**Overview of minimum optical phonon frequency and density in crystals that contain tantalum**

The following 11 crystals that contain tantalum were calculated with SevenNet-l3i5 in SevenNet 0.13.0. The table gives their minimum optical phonon frequency and density. No calculation is needed for the mean atomic mass, which is fixed by the formula.

| crystal | mean atomic mass (u) | min. optical phonon at Γ (cm⁻¹) | density (g/cm³) |
|---|---|---|---|
| HfTaSnC (P3m1) | 122.54 | -52.31 | 10.414 |
| TiTa (Cmmm) | 114.41 | 74.25 | 10.768 |
| Ta2Nb3P5 (C2/m) | 79.55 | -74.18 | 8.097 |
| TaReB4 (P-6m2) | 68.40 | -197.53 | 12.017 |
| TaSbO4 (Pmn2_1) | 61.12 | -63.17 | 7.012 |
| TaCrS4 (Cmmm) | 60.20 | -64.72 | 5.376 |
| KTa3O8 (Pmmn) | 59.16 | 46.92 | 6.102 |
| TaSbO5 (Amm2) | 54.67 | 35.19 | 6.421 |
| Ta3VO10 (Pm) | 53.84 | -147.16 | 6.489 |
| SrLi2Ta2O7 (I4/mmm) | 47.95 | 68.10 | 6.490 |
| ScTaGe2O6 (P4/mmm) | 46.72 | -306.09 | 5.969 |

The data give no clear connection between minimum optical phonon frequency and mean atomic mass. TiTa shows the highest minimum optical phonon frequency in the table (74.25 cm⁻¹). The lowest minimum optical phonon frequency belongs to ScTaGe2O6 (-306.09 cm⁻¹).

Negative phonon frequencies in the table correspond to imaginary modes. They mark the structure as unstable in the form considered here. Whether each of these crystals can actually be made is not shown by such calculations, and some exist only on paper.